Listed below are 12 point defects in crystals that contain gallium. For each, the maximum gap near the Fermi level and change in volume per atom were obtained by calculation with r2SCAN+D3(BJ)-ATM in the unnamed code.

| crystal | crystal structure | defect | max. gap near the Fermi level (eV) | change in volume (%) |
|---|---|---|---|---|
| GaIn2As3 | Imm2 | Ge-doped, cell of 30 atoms | 0.318 | 0.06 |
| GaInN2 | Cm | Si-doped, cell of 36 atoms | 0.792 | -0.49 |
| Ga2TeSe | R3m | 25% As, −0.5% biaxial strain in the (0001) plane | 0.523 | -3.32 |
| Al2GaAs2P | Cm | Se-doped, cell of 36 atoms | 1.736 | 0.49 |
| Ga6AsP5 | Cm | Sn-doped, cell of 36 atoms | 0.779 | 1.23 |
| Ga4SnSb2Te | I-42m | Se-doped, cell of 32 atoms | 0.370 | -1.28 |
| Ga2O3 | C2/m | Zr-doped, cell of 30 atoms | 2.964 | 4.45 |
| GaAlP2 | P-4m2 | Ge-doped, cell of 32 atoms | 1.586 | 0.02 |
| GaAs | zinc blende | P-doped, cell of 32 atoms | 0.299 | 0.95 |
| LaGaO3 | R-3c | Hg-doped, cell of 30 atoms | 2.957 | 4.75 |
| Ga5As4P | Cm | Si-doped, cell of 50 atoms | 1.317 | -0.15 |
| Ga2HgSe4 | I-4 | 25% Bi | 0.498 | 8.01 |

Within this table, the change in volume per atom and the maximum gap near the Fermi level show no clear relation.